**Computed band gaps for a set of crystals that contain selenium**

What follows is a table of band gaps for 11 crystals that contain selenium, computed with VASP 6.6.1 at the HSE06 level. The geometries come from an earlier relaxation with r2SCAN and were kept as they were for the present calculations. The mean atomic mass listed here follows from the formula and is therefore independent of the calculations. The calculations say nothing about whether each of these crystals can be made, and a number of them exist only on paper.

```
crystal,structure,band gap (eV),mean atomic mass (u)
In5AuSe8,F-43m,0.0,100.20
TlSe,I4/mcm,0.7,141.68
CdAg2SnSe4,I-4,0.9,95.34
CdAu2GeSe4,Amm2,0.0,111.86
InAgSe2,I-42d,0.9,95.16
AlCd2AgSe4,Pmm2,0.6,84.44
AlAgSe2,P6_3/mmc,1.8,73.20
ZnCd4Se5,I-4m2,1.6,90.99
Zn3BeSe4,P-43m,3.0,65.13
GaAgSiSe4,I-4,2.7,74.51
Mg3ZnSe4,P-43m,3.2,56.77
```

As a rule, though not without exceptions, the crystals whose band gap is larger are those whose mean atomic mass is lower. An example that runs the other way is CdAg2SnSe4, whose band gap of 0.9 eV is larger than the 0.6 eV of AlCd2AgSe4, while its mean atomic mass, 95.34 u, is higher than the 84.44 u found for AlCd2AgSe4. A further exception is TlSe, which has a larger band gap than In5AuSe8 (0.7 eV against 0.0 eV), yet its mean atomic mass, at 141.68 u, is higher than that of In5AuSe8, which is 100.20 u. The mean band gap is 2.6 eV among the 3 crystals that contain zinc and 1.0 eV among the rest.